The table below lists the ionisation energy and minimum direct gap of 11 films that contain bromine, as calculated with HSE06@PBE in GPAW. The crystal structures used here had previously been relaxed with PBE.

| crystal | crystal structure | film | ionisation energy (eV) | minimum direct gap (eV) |
|---|---|---|---|---|
| Cs2SnI4Br2(110) | Imm2 | 20.6 Å | 6.424 | 1.400 |
| CsLiBr2(100) | P4/nmm | 13.1 Å | 6.799 | 5.341 |
| Li2BrCl(110) | P4/mmm | 16.0 Å | 7.758 | 6.508 |
| K2PtBr6(111) | Fm-3m | 6.1 Å | 7.140 | 2.656 |
| Na2BrF(110) | P4/mmm | 8.4 Å | 7.890 | 6.045 |
| WSBr(001) | F-43m | 10.1 Å | 4.874 | 1.511 |
| Sr2IBrCl2(11-20) | R3m | 7.2 Å | 6.486 | 4.654 |
| Cs2BrCl(10-10) | R-3m | 5.9 Å | 6.242 | 5.007 |
| K2BrCl(110) | P4/mmm | 13.1 Å | 7.033 | 5.732 |
| Mg2PBr(11-20) | R3m | 4.2 Å | 5.838 | 2.864 |
| SrCaBr4(11-20) | R-3m | 10.4 Å | 6.777 | 4.811 |

The minimum direct gap ranges from 1.400 eV for Cs2SnI4Br2(110) to 6.508 eV for Li2BrCl(110). On the whole, crystals with a larger minimum direct gap also have a higher ionisation energy. One exception is Cs2BrCl(10-10). Its minimum direct gap of 5.007 eV exceeds the 2.656 eV of K2PtBr6(111), while its ionisation energy, at 6.242 eV, is lower than that of K2PtBr6(111), at 7.140 eV. For the 4 crystals that contain chlorine, the mean minimum direct gap amounts to 5.475 eV, compared with 3.518 eV for the remainder of the table.